The following table summarises band gaps for 11 crystals that contain tungsten. The values were computed in GPAW at the PBEsol level. The crystal structures had been relaxed beforehand with PBE+D3(BJ). The mean atomic mass follows directly from the formula of each crystal and is not a calculated result.

```
crystal	mean atomic mass (u)	band gap (eV)
HfW3Se4S4 (P-6m2)	98	0.00
WMoSe4 (P-6m2)	99	0.76
ZrWSe2S2 (Pm)	83	0.00
WMoP2Cl2 (P-6m2)	69	0.00
VWSe2S2 (P-6m2)	76	0.00
W4SeS7 (Cm)	87	0.81
WMo2Se3S3 (Cm)	79	0.72
W3MoSe8 (Pmm2)	107	0.77
ReWMo2S8 (P-6m2)	68	0.00
WMoSeS3 (P3m1)	76	0.71
WMoSe4 (Pmma)	99	0.73
```

Crystals with a larger band gap tend to have a higher mean atomic mass as well, though not without exceptions. The tendency does not hold for WMo2Se3S3 compared with HfW3Se4S4. With band gap values of 0.72 eV and 0.00 eV, their mean atomic masses are 79 u and 98 u, so the mean atomic mass of WMo2Se3S3 is lower.